Below are calculated values of the band gap and maximum zone-centre phonon frequency without LO shift for 6 crystals that contain scandium. The method is AM05, and the program is VASP 6.6.1.

| crystal | band gap (eV) | max. phonon at Γ, no LO shift (cm⁻¹) |
|---|---|---|
| ScH2F (P4/mmm) | 2.06 | 1436.1 |
| ScPtSb (half-Heusler) | 0.69 | 228.8 |
| Y2Sc2O (P4/mmm) | 0.00 | 421.6 |
| ScPb2SbO6 (Fm-3m) | 2.73 | 803.2 |
| ScPb2BiO6 (Fm-3m) | 1.94 | 763.4 |
| ScTa (P4/mmm) | 0.00 | 139.7 |

As a tendency, the maximum zone-centre phonon frequency without LO shift is higher in crystals whose band gap is larger. This does not hold for every pair. The tendency fails for ScPtSb and Y2Sc2O. Of the two, ScPtSb has the larger band gap, with 0.69 eV against 0.00 eV. But the maximum zone-centre phonon frequency without LO shift of ScPtSb is lower: 228.8 cm⁻¹ against 421.6 cm⁻¹. The maximum zone-centre phonon frequency without LO shift ranges from 139.7 cm⁻¹ for ScTa to 1436.1 cm⁻¹ for ScH2F.